Crystals of space group Fd-3m: calculated shear modulus and elastic constant C12

We calculated the shear modulus and elastic constant C12 of 9 crystals of space group Fd-3m with PBEsol, using Quantum ESPRESSO, and collect the results in the table below.

| crystal | shear modulus (GPa) | C12 (GPa) |
|---|---|---|
| Si3N4 | 254.39 | 194.4 |
| Hf3N4 | 95.35 | 180.0 |
| Sn3N4 | 99.06 | 134.9 |
| Ti2C | 83.73 | 118.7 |
| Nb2Cd2O7 | 80.54 | 109.2 |
| WS2 | 59.40 | 50.9 |
| LiZn | 30.94 | 41.0 |
| LiAl | 35.71 | 38.3 |
| HfS2 | 30.88 | 30.2 |

For the majority of entries, a crystal whose elastic constant C12 is higher than that of another also has a higher shear modulus. This trend is not without exceptions. Hf3N4 has a higher elastic constant C12 than Sn3N4 (180.0 GPa against 134.9 GPa), yet its shear modulus is lower (95.35 GPa against 99.06 GPa). Of all entries, the shear modulus is highest for Si3N4, at 254.39 GPa, and lowest for HfS2, at 30.88 GPa.